**Calculated values of electron affinity, minimum direct gap and ionisation energy for films that contain titanium**

The following table gives the electron affinity, minimum direct gap and ionisation energy for 7 films that contain titanium. These values come from PBEsol calculations carried out in GPAW 26.7.0. Prior to these calculations, the structures were relaxed with PBE.

```
crystal         crystal structure   film  electron affinity (eV)  minimum direct gap (eV)  ionisation energy (eV)
MgTi2O5(010)                 Cmcm  9.8 Å                     5.2                      2.6                    7.63
TiGeO4(010)                  Cmmm  9.8 Å                     7.0                      0.6                    7.52
ZrHfTi2O8(100)              I-4m2  6.8 Å                     4.2                      3.1                    7.27
ZrTiO4(100)                 I-4m2  7.8 Å                     4.1                      3.1                    6.92
HfTiO4(100)                 I-4m2  7.8 Å                     4.0                      3.2                    6.91
TiO2(001)                P4_2/mnm  7.4 Å                     4.2                      1.6                    5.72
Ba2TiO4(001)               I4/mmm  6.7 Å                     1.5                      1.9                    3.36
```

The electron affinity spans from 1.5 eV for Ba2TiO4(001) to 7.0 eV for TiGeO4(010). Crystals with a higher ionisation energy tend to have a larger electron affinity as well. ZrTiO4(100) departs from this trend. Its ionisation energy is higher than that of TiO2(001) (6.92 eV against 5.72 eV), yet its electron affinity is smaller (4.1 eV against 4.2 eV).